## Table of mean nearest-neighbour distance, minimum optical phonon frequency, maximum zone-centre phonon frequency without LO shift and formation energy for crystals of space group C222

Each row is one of 11 crystals of space group C222. The columns hold mean nearest-neighbour distance, minimum optical phonon frequency, maximum zone-centre phonon frequency without LO shift and formation energy. The values come from PET-OMat-S calculations run in UPET.

```
crystal       mean nearest-neighbour distance (Å)  min. optical phonon at Γ (cm⁻¹)  max. phonon at Γ, no LO shift (cm⁻¹)  formation energy (eV/atom)
ZrTaV2Si8                                  2.5441                              110                                 449.4                      -0.434
TaW2Si6                                    2.5575                              135                                 420.9                      -0.328
NbW2Si6                                    2.5620                              140                                 417.3                      -0.361
Ta2NbSi6                                   2.5879                              114                                 395.0                      -0.494
Ta2NbSi2Ge4                                2.6271                               96                                 363.2                      -0.326
TiAl8Ag3                                   2.7031                              -46                                 351.6                       0.064
Ta2NbAl6                                   2.7249                              -88                                 336.2                      -0.107
Mg4Sc2NbVSb4                               2.9161                               52                                 316.1                      -0.079
Mg3Te2Se                                   2.7410                               35                                 301.8                      -0.894
TaW2Ge6                                    2.6535                              101                                 248.8                       0.026
NiCuSn8                                    2.7512                               44                                 173.9                      -0.052
```

A larger mean nearest-neighbour distance tends to go with a lower maximum zone-centre phonon frequency without LO shift. Ta2NbAl6 and TaW2Ge6 run against this tendency. The mean nearest-neighbour distance of Ta2NbAl6 is larger, at 2.7249 Å against 2.6535 Å. Yet its maximum zone-centre phonon frequency without LO shift is higher, at 336.2 cm⁻¹ against 248.8 cm⁻¹. The mean nearest-neighbour distance ranges from 2.5441 Å for ZrTaV2Si8 to 2.9161 Å for Mg4Sc2NbVSb4. Mg3Te2Se and NiCuSn8 are close in mean nearest-neighbour distance (2.7410 Å and 2.7512 Å). They are far apart in maximum zone-centre phonon frequency without LO shift (301.8 cm⁻¹ and 173.9 cm⁻¹).

Read a negative phonon frequency in this table as an imaginary one. An imaginary frequency indicates that the crystal is not stable in the listed structure.